### Density of states near the Fermi level and work function of films with (010) faces

Listed below are 12 films with (010) faces. Their density of states near the Fermi level and work function were calculated in CP2K with PBE. Crystal structures relaxed with PBEsol before these calculations.

| crystal | crystal structure | film | DOS within 0.2 eV of the Fermi level (states/eV per atom) | work function (eV) |
|---|---|---|---|---|
| TaNb(010) | Cmmm | 9.3 Å | 1.211 | 4.8 |
| Ru2P(010) | Pnma | 7.7 Å | 1.104 | 5.0 |
| Co2AsP(010) | Pmn2_1 | 5.2 Å | 0.994 | 4.6 |
| NbWMo2(010) | Cmmm | 6.7 Å | 0.986 | 4.9 |
| TiSiGe(010) | P2_1/c | 7.3 Å | 0.777 | 3.8 |
| HfTiN(010) | Cmmm | 15.0 Å | 0.749 | 3.5 |
| Al5CoNi(010) | Cm | 4.2 Å | 0.735 | 4.2 |
| TiSi(010) | Cmmm | 10.3 Å | 0.706 | 3.7 |
| Nb2AsP(010) | Imm2 | 8.5 Å | 0.697 | 4.5 |
| NbAl2Ru3(010) | Cmmm | 6.4 Å | 0.510 | 4.7 |
| Zr2HfN3(010) | Immm | 9.1 Å | 0.400 | 2.1 |
| Ti2CN(010) | Pmmn | 6.4 Å | 0.297 | 3.4 |

Mostly, a crystal with a higher density of states near the Fermi level also has a larger work function. TiSiGe(010) and NbAl2Ru3(010) go against this. TiSiGe(010) has the higher density of states near the Fermi level (0.777 states/eV per atom against 0.510 states/eV per atom) but a smaller work function (3.8 eV against 4.7 eV). A further exception: although the density of states near the Fermi level of HfTiN(010) (0.749 states/eV per atom) is higher than that of Nb2AsP(010) (0.697 states/eV per atom), the work function of HfTiN(010) (3.5 eV) is smaller than that of Nb2AsP(010) (4.5 eV). Of all entries, TaNb(010) has the highest density of states near the Fermi level and Ti2CN(010) the lowest density of states near the Fermi level, with 1.211 states/eV per atom and 0.297 states/eV per atom.